The following data cover 16 crystals that contain aluminium. For each, the table gives the basal-plane thermal expansion coefficient at 300 K and Drude plasma energy, calculated with PBEsol in VASP.

```
crystal,structure,basal-plane thermal expansion coefficient at 300 K (×10⁻⁶/K),Drude plasma energy (eV)
NaAlSi,P4/nmm,16.90,1.98
SrAl2Si2,P-3m1,8.68,2.10
TiAl,P-3m1,8.83,4.38
Al3CoCu,P3m1,11.33,4.73
Al3Ni2,P-3m1,10.61,5.43
TaAl3,P4/mmm,11.82,5.73
AlNiCu,P3m1,18.05,5.91
Al2Ni,P-3m1,16.29,6.33
Al3Ni,P-6m2,19.47,6.39
AlNi,R-3m,14.54,6.39
AlRh,NiAs type,13.21,6.62
Al2CuAg,P-6m2,22.27,6.93
AlAg,NiAs type,20.03,7.13
AlAg,I4_1/amd,17.43,8.03
Al3Cu,P4/mmm,17.85,9.51
Al3Ag,I4/mmm,22.74,10.14
```

Of the crystals listed, Al3Ag has the largest basal-plane thermal expansion coefficient at 300 K, at 22.74 ×10⁻⁶/K, and SrAl2Si2 has the smallest basal-plane thermal expansion coefficient at 300 K, at 8.68 ×10⁻⁶/K. Broadly, the basal-plane thermal expansion coefficient at 300 K follows the Drude plasma energy: a higher Drude plasma energy mostly goes with a larger basal-plane thermal expansion coefficient at 300 K.

One exception is Al3Ni2. Its Drude plasma energy is higher than that of NaAlSi (5.43 eV against 1.98 eV), yet its basal-plane thermal expansion coefficient at 300 K is smaller (10.61 ×10⁻⁶/K against 16.90 ×10⁻⁶/K). Another case that does not follow the tendency involves AlRh and AlNiCu. With 6.62 eV, the Drude plasma energy of AlRh is higher than the 5.91 eV of AlNiCu, while the basal-plane thermal expansion coefficient at 300 K of AlRh is smaller, 13.21 ×10⁻⁶/K against 18.05 ×10⁻⁶/K. Of the crystals listed, 4 contain silver. Their mean basal-plane thermal expansion coefficient at 300 K is 20.62 ×10⁻⁶/K, while that of the others is 13.96 ×10⁻⁶/K.